### Ionisation energy and minimum direct gap calculated for films that contain tin

This table records the calculated ionisation energy and minimum direct gap for 6 films that contain tin. All calculations were done with PBE+rVV10L in VASP. Structural relaxation had been carried out earlier with PBE, and the relaxed structures were used as given.

| crystal | crystal structure | film | ionisation energy (eV) | minimum direct gap (eV) |
|---|---|---|---|---|
| Ge2Sn3C(11-20) | P3m1 | 4.1 Å | 4.495 | 0.61 |
| SnGeSiC(11-20) | P3m1 | 7.5 Å | 4.588 | 0.15 |
| SnPb4Te2Se3(11-20) | R3m | 8.9 Å | 4.739 | 0.99 |
| HfSnO4(001) | P2/c | 5.3 Å | 5.947 | 1.98 |
| TiSnS4(110) | Imma | 7.6 Å | 6.213 | 0.62 |
| SnO2(100) | Pbcn | 7.2 Å | 7.937 | 1.27 |

Crystals with a higher ionisation energy mostly had a larger minimum direct gap as well. The tendency did not hold for SnGeSiC(11-20) and Ge2Sn3C(11-20). Although the ionisation energy of SnGeSiC(11-20) was higher (4.588 eV, compared with 4.495 eV), its minimum direct gap came out smaller (0.15 eV, compared with 0.61 eV). The ionisation energy ranged from 4.495 eV for Ge2Sn3C(11-20) to 7.937 eV for SnO2(100), so these two crystals had the lowest and the highest ionisation energy in the set.